# Table of elastic constant C11, Poisson's ratio, estimated Vickers hardness and maximum zone-centre phonon frequency without LO shift for crystals that contain arsenic

Calculations with PET-OMat-S in UPET give the elastic constant C11, Poisson's ratio, estimated Vickers hardness and maximum zone-centre phonon frequency without LO shift of the 12 crystals that contain arsenic listed below.

| crystal | structure | C11 (GPa) | Poisson's ratio | estimated Vickers hardness (GPa) | max. phonon at Γ, no LO shift (cm⁻¹) |
|---|---|---|---|---|---|
| Al5As2N3 | I-4m2 | 167.5 | 0.32 | 7.48 | 576.82 |
| In4SbAs2P | R3m | 78.0 | 0.29 | 3.38 | 288.42 |
| GaIn4As3P2 | R3m | 94.7 | 0.27 | 4.31 | 309.90 |
| In2AsP | P-4m2 | 97.5 | 0.27 | 4.32 | 281.05 |
| Ga2InSbAs2 | P3m1 | 76.3 | 0.27 | 3.81 | 233.45 |
| AlInAs2 | P-4m2 | 106.3 | 0.27 | 4.72 | 335.96 |
| Ga3InBAs5 | R3m | 106.2 | 0.26 | 5.29 | 601.76 |
| Al4SbAs3 | P-43m | 94.6 | 0.26 | 5.39 | 372.85 |
| Al7As6P | R3m | 131.1 | 0.25 | 6.17 | 429.44 |
| Al6GaSb2As5 | R3m | 108.8 | 0.25 | 5.29 | 363.74 |
| GaAs | zinc blende | 95.2 | 0.23 | 5.79 | 252.10 |
| B4SbAsP2 | R3m | 282.6 | 0.16 | 16.90 | 771.45 |

B4SbAsP2 has the highest elastic constant C11 in the table, 282.6 GPa, and Ga2InSbAs2 has the lowest, at 76.3 GPa. The estimated Vickers hardness and the elastic constant C11 tend to rise together: a higher estimated Vickers hardness usually comes with a higher elastic constant C11. Al4SbAs3 and In2AsP go against the tendency. With 5.39 GPa against 4.32 GPa, the estimated Vickers hardness of Al4SbAs3 is higher, while its elastic constant C11, 94.6 GPa, is lower than that of In2AsP, 97.5 GPa. GaAs and AlInAs2 also break the trend. The estimated Vickers hardness of GaAs is higher (5.79 GPa vs. 4.72 GPa), but its elastic constant C11 is lower (95.2 GPa vs. 106.3 GPa). Among the 6 crystals that contain indium, the mean elastic constant C11 is 93.2 GPa. The other crystals give a mean of 146.6 GPa.